## Calculated minimum direct gap, formation energy and volume per atom of crystals of space group R-3m

Listed below are 8 crystals of space group R-3m and their minimum direct gap, formation energy and volume per atom, each computed in VASP 6.6.1 with HSE06.

```
crystal	minimum direct gap (eV)	formation energy (eV/atom)	volume per atom (Å³)
YGaN2	3.172	-0.887	11.85
NaScS2	3.699	-1.937	20.14
CaHfN2	2.347	-1.717	12.90
KInO2	2.164	-1.340	16.89
BaGeF6	8.509	-3.246	14.07
ScAuS2	3.125	-1.380	23.00
YCuS2	3.708	-1.556	25.55
SrCaO2	5.199	-2.889	15.53
```

When the volume per atom is compared with the minimum direct gap across the table, no systematic trend emerges. A mean volume per atom of 22.90 Å³ is obtained for the 3 crystals that contain sulfur, compared with 14.25 Å³ for the others. For YGaN2 and ScAuS2, the minimum direct gaps agree closely (3.172 eV and 3.125 eV), while the volume per atom is 11.85 Å³ for the first and 23.00 Å³ for the second.